What follows is a table of 7 crystals of four elements with their Poisson's ratio and band gap. None of the values is measured. All were calculated at the PBE level using the unnamed code.

```
crystal              Poisson's ratio  band gap (eV)
Nb2WCN2 (P3m1)                 0.226          0.000
NbCu3Se3S (R3m)                0.232          1.392
CaZr2PbO6 (Cmmm)               0.267          2.980
AlIn2Sb2P (P3m1)               0.276          0.000
Mg3ZnSn2O8 (R-3m)              0.311          1.242
BaCa3Cl4F4 (I4mm)              0.342          5.574
NiPd2IrGe2 (P2_1/m)            0.382          0.000
```

In this set, the Poisson's ratio does not follow the band gap in any recognisable way.